This table holds the surface energy and work function for 8 films with (110) faces. None of it is measured: the numbers were computed with PBE, using Quantum ESPRESSO 7.5.

| crystal | crystal structure | film | surface energy (J/m²) | work function (eV) |
|---|---|---|---|---|
| NbC(110) | zinc blende | 8.6 Å | 1.94 | 3.95 |
| ScRu(110) | CsCl type | 4.5 Å | 1.85 | 4.02 |
| MoN(110) | I4/mmm | 8.0 Å | 1.62 | 3.83 |
| Pd(110) | fcc | 7.0 Å | 1.62 | 4.78 |
| NiCu3(110) | Pmmm | 4.2 Å | 1.49 | 4.92 |
| ScVGe4(110) | F222 | 8.8 Å | 1.09 | 4.06 |
| Ni3Sn4(110) | C2/m | 11.6 Å | 1.02 | 4.38 |
| KHg2(110) | Imma | 6.7 Å | 0.22 | 2.82 |

Of all the entries, NiCu3(110) has the largest work function, at 4.92 eV, and KHg2(110) has the smallest, at 2.82 eV. In this table, the work function and the surface energy show no clear relation to each other.